These are my r2SCAN results from the unnamed code for 7 crystals that contain tin, listing the maximum atomic spin moment and density of states near the Fermi level of each. All geometries had been relaxed with rVV10 before I ran these calculations.

<table>
<tr><th>crystal</th><th>max. spin moment of an atom (μB)</th><th>DOS within 0.2 eV of the Fermi level (states/eV per atom)</th></tr>
<tr><td>ReSnSe2S2 (Cm)</td><td>0.9</td><td>0.3</td></tr>
<tr><td>VSnAs2Cl2 (P2/m)</td><td>1.4</td><td>0.5</td></tr>
<tr><td>VSnS4 (C2/m)</td><td>1.1</td><td>0.5</td></tr>
<tr><td>MgTiSnTe4 (R3m)</td><td>0.4</td><td>0.4</td></tr>
<tr><td>TiHgSnTe4 (R3m)</td><td>0.5</td><td>0.5</td></tr>
<tr><td>TiCdSnTe4 (R3m)</td><td>0.5</td><td>0.4</td></tr>
<tr><td>VSnTe4 (P2/m)</td><td>1.7</td><td>0.6</td></tr>
</table>

I get the largest maximum atomic spin moment for VSnTe4, 1.7 μB, and the smallest maximum atomic spin moment for MgTiSnTe4, 0.4 μB. The density of states near the Fermi level and the maximum atomic spin moment follow each other fairly well: a higher density of states near the Fermi level mostly means a larger maximum atomic spin moment, with some exceptions. It doesn't hold for every pair. For MgTiSnTe4 I get a density of states near the Fermi level of 0.4 states/eV per atom and a maximum atomic spin moment of 0.4 μB, for ReSnSe2S2 a density of states near the Fermi level of 0.3 states/eV per atom and a maximum atomic spin moment of 0.9 μB, so MgTiSnTe4 has the higher density of states near the Fermi level but its maximum atomic spin moment is smaller. Averaged over the 3 crystals that contain vanadium, the maximum atomic spin moment is 1.4 μB. For the rest it is 0.6 μB.